The table lists the electron affinity, band gap and ionisation energy of 12 films with (010) faces, calculated with TPSS in VASP. We relax all structures with r2SCAN before these calculations.

| crystal | crystal structure | film | electron affinity (eV) | band gap (eV) | ionisation energy (eV) |
|---|---|---|---|---|---|
| GeSnO4(010) | Cmmm | 10.0 Å | 5.97 | 1.20 | 7.17 |
| Al2InSb3(010) | Imm2 | 20.0 Å | 4.08 | 0.64 | 4.72 |
| Cd2TeSe(010) | Pmn2_1 | 8.9 Å | 4.01 | 1.49 | 5.50 |
| MgZn2Se3(010) | Imm2 | 18.3 Å | 3.96 | 2.13 | 6.08 |
| Cd3SeS2(010) | Imm2 | 6.3 Å | 3.95 | 1.70 | 5.65 |
| Sn3Te2Se(010) | C2/m | 13.1 Å | 3.86 | 0.60 | 4.46 |
| CdSb(010) | Pbca | 8.3 Å | 3.73 | 0.73 | 4.46 |
| In3SbAsP(010) | Imm2 | 4.4 Å | 3.66 | 1.09 | 4.76 |
| Pb5Se2S3(010) | Immm | 9.2 Å | 3.47 | 1.00 | 4.47 |
| CaLiN(010) | Pnma | 3.6 Å | 1.95 | 0.33 | 2.28 |
| Li5AlO4(010) | Pmmn | 12.8 Å | 1.35 | 3.42 | 4.77 |
| RbK2Cl3(010) | Immm | 9.5 Å | 0.94 | 5.22 | 6.16 |

RbK2Cl3(010) has the largest band gap in the table, at 5.22 eV, and CaLiN(010) the smallest, at 0.33 eV. In general, where the ionisation energy is higher, the band gap is larger too. GeSnO4(010) and Li5AlO4(010) go the other way. GeSnO4(010) has the higher ionisation energy, 7.17 eV against 4.77 eV, and still its band gap is smaller, 1.20 eV against 3.42 eV. In3SbAsP(010) and Li5AlO4(010) agree closely in ionisation energy at 4.76 eV and 4.77 eV, but their band gaps of 1.09 eV and 3.42 eV are clearly apart.